### Crystals of space group P3_221: calculated band gaps

The band gaps in this table belong to 6 crystals of space group P3_221 and result from calculations with PBE0 in VASP 6.6.1. The crystal structures were relaxed with PBE before these calculations. Unlike the other columns, the mean atomic mass comes from the chemical formula, not from a calculation.

```
crystal	band gap (eV)	mean atomic mass (u)
HgTe	1.8	164
HgSe	2.6	140
HgS	3.5	116
SnO2	4.1	50
TiO2	5.6	27
SiO2	8.3	20
```

The crystal first by band gap is last by mean atomic mass, and so on down the table with no exception.